### Maximum zone-centre phonon frequency without LO shift and volume per atom across crystals of space group P-62m that contain nitrogen

This screening covered 11 crystals of space group P-62m that contain nitrogen. Their maximum zone-centre phonon frequency without LO shift and volume per atom were computed with MACE-MPA-0 in MACE and are collected in the table. The mean atomic mass column needs no calculation, since it is fixed by the formula of each crystal.

| crystal | max. phonon at Γ, no LO shift (cm⁻¹) | mean atomic mass (u) | volume per atom (Å³) |
|---|---|---|---|
| Ba2H3Se6N | 2146 | 63.8 | 25.2 |
| Ba2H3S6N | 2589 | 40.3 | 23.0 |
| Ta5NbN6 | 502 | 90.1 | 11.2 |
| Ta2RuN3 | 503 | 84.2 | 11.1 |
| Ta2MoN3 | 437 | 83.3 | 11.0 |
| Ta2WN3 | 490 | 98.0 | 11.0 |
| TaNb5N6 | 597 | 60.8 | 10.9 |
| Ta2VN3 | 601 | 75.8 | 10.7 |
| Ta2CrN3 | 448 | 76.0 | 10.7 |
| TaMo2N3 | 586 | 69.1 | 10.3 |
| TaW2N3 | 531 | 98.4 | 10.1 |

The maximum zone-centre phonon frequency without LO shift ranges from 437 cm⁻¹ for Ta2MoN3 to 2589 cm⁻¹ for Ba2H3S6N. On the whole, the higher the mean atomic mass, the lower the maximum zone-centre phonon frequency without LO shift. The trend has exceptions. TaW2N3 has a higher mean atomic mass than Ta2MoN3 (98.4 u against 83.3 u), yet its maximum zone-centre phonon frequency without LO shift, 531 cm⁻¹, is higher than that of Ta2MoN3, 437 cm⁻¹.